The band gaps shown for these 16 crystals of two elements come from r2SCAN-L calculations run in VASP. Before these calculations, the structures had been relaxed with HSE06+D3. The column of mean atomic mass is taken from the formula of each crystal.

```
crystal	structure	band gap (eV)	mean atomic mass (u)
Se2C	P4_2/mnm	2.555	56.65
SiS2	CdI2 type	1.655	30.74
CO2	Cmce	6.836	14.67
CO2	Pnma	6.861	14.67
HgO	C2/c	1.456	108.29
CS2	P4_2/mnm	3.212	25.38
CF4	C2/c	9.732	17.60
AsCl3	R-3	4.128	45.32
CO2	Pbcn	6.843	14.67
HgO	Pnma	1.432	108.29
CO2	P4_2/mnm	6.804	14.67
Te2C	P4_2/mnm	1.238	89.07
CO2	Pa-3	7.040	14.67
CS2	Cmce	3.381	25.38
GeSe2	P2_1/c	1.709	76.86
GeS2	P2_1/c	2.718	45.58
```

At 9.732 eV, the band gap of CF4 is the largest in the table. That of Te2C, at 1.238 eV, is the smallest. Crystals with a larger band gap tend to have a lower mean atomic mass, though not in every case. CF4 runs against this: its band gap is larger than that of CO2 (Cmce) (9.732 eV against 6.836 eV), yet its mean atomic mass is higher (17.60 u against 14.67 u). Se2C and SiS2 form a further exception: Se2C has the larger band gap (2.555 eV against 1.655 eV), yet its mean atomic mass is higher than that of SiS2 (56.65 u against 30.74 u). Averaged over the 10 crystals that contain carbon, the band gap is 5.450 eV, against 2.183 eV for the rest.